### Substitution energy and density of states near the Fermi level across tin-doped crystals that contain germanium

The table lists the substitution energy and density of states near the Fermi level of 18 tin-doped crystals that contain germanium, which we calculate with r2SCAN in VASP.

| crystal | crystal structure | defect | substitution energy (eV) | DOS within 0.4 eV of the Fermi level (states/eV per atom) |
|---|---|---|---|---|
| Ti3VSi2Ge2 | Pmmm | Sn-doped, cell of 32 atoms | 1.0 | 0.6 |
| TiPdGe | P-62m | Sn-doped, cell of 27 atoms | 0.8 | 0.6 |
| CaPd2Ge2 | I4/mmm | Sn-doped, cell of 25 atoms | 0.2 | 0.5 |
| GeSb2Te4 | R-3m | Sn-doped, cell of 28 atoms | -0.6 | 0.5 |
| Ge | Pm-3m | Sn-doped, cell of 32 atoms | 0.3 | 0.4 |
| TiSiGe | F222 | Sn-doped, cell of 36 atoms | 0.9 | 0.4 |
| BaMg2Ge2 | I4/mmm | Sn-doped, cell of 25 atoms | 0.9 | 0.3 |
| BaPdSiGe2 | I4mm | Sn-doped, cell of 25 atoms | 0.1 | 0.3 |
| LaRhGe3 | I4mm | Sn-doped, cell of 25 atoms | 0.3 | 0.3 |
| RhGe | P2_13 | Sn-doped, cell of 32 atoms | 0.3 | 0.3 |
| WGe2 | I4/mmm | Sn-doped, cell of 27 atoms | 1.0 | 0.2 |
| Si4GeC2 | R3m | Sn-doped, cell of 42 atoms | 1.9 | 0.2 |
| W4Si5Ge3 | Amm2 | Sn-doped, cell of 24 atoms | 1.2 | 0.2 |
| Si3Ge3C2 | P3m1 | Sn-doped, cell of 32 atoms | 1.4 | 0.1 |
| WMoSi3Ge | P4mm | Sn-doped, cell of 24 atoms | 1.9 | 0.1 |
| Si3Ge2C | P3m1 | Sn-doped, cell of 24 atoms | 1.2 | 0.1 |
| Si4GeC3 | Amm2 | Sn-doped, cell of 32 atoms | 2.3 | 0.1 |
| Si5Ge3C2 | Cm | Sn-doped, cell of 30 atoms | 1.4 | 0.1 |

The highest substitution energy belongs to Sn-doped Si4GeC3, with 2.3 eV. At the other end, the substitution energy of Sn-doped GeSb2Te4 is lowest, with -0.6 eV. The substitution energy mostly decreases as the density of states near the Fermi level increases: a higher density of states near the Fermi level usually comes with a lower substitution energy. Sn-doped Ti3VSi2Ge2 departs from this trend: its density of states near the Fermi level is higher than that of Sn-doped BaPdSiGe2 (0.6 states/eV per atom against 0.3 states/eV per atom), yet its substitution energy is higher (1.0 eV against 0.1 eV). Separating the 5 crystals that contain carbon from the rest gives mean values of substitution energy of 1.6 eV and 0.6 eV, respectively. Each defect is neutral, and its energy refers to exchange of atoms with the pure elements.